Below you'll find work function and density of states near the Fermi level of 10 films with (110) faces that contain nitrogen, as calculated with LDA in SIESTA. The crystal structures had been relaxed with PBEsol before these calculations.

```
crystal        crystal structure    film  work function (eV)  DOS within 0.2 eV of the Fermi level (states/eV per atom)
Ti2N(110)               I4_1/amd   4.4 Å                2.94                                                        1.2
TiMoN(110)                  Imma   4.5 Å                3.44                                                        1.0
TiCrN2(110)               P4/mmm   8.3 Å                3.60                                                        0.6
HfTiN2(110)               P4/mmm   4.4 Å                2.36                                                        0.5
Ti2NbN3(110)              I4/mmm   8.6 Å                3.15                                                        0.5
ZrN(110)               rock salt  11.3 Å                2.64                                                        0.4
ZrHfN2(110)               P4/mmm   9.1 Å                2.30                                                        0.4
HfTiCrN3(110)               I4mm   4.3 Å                2.89                                                        0.4
Ti2CN(110)                P4/mmm   6.4 Å                3.75                                                        0.3
Zr2CN(110)                P4/mmm  13.8 Å                3.05                                                        0.3
```

For these crystals, knowing the density of states near the Fermi level tells you little about the work function. For ZrHfN2(110) the work function is 2.30 eV, the smallest in the set, whereas Ti2CN(110) reaches 3.75 eV, the largest.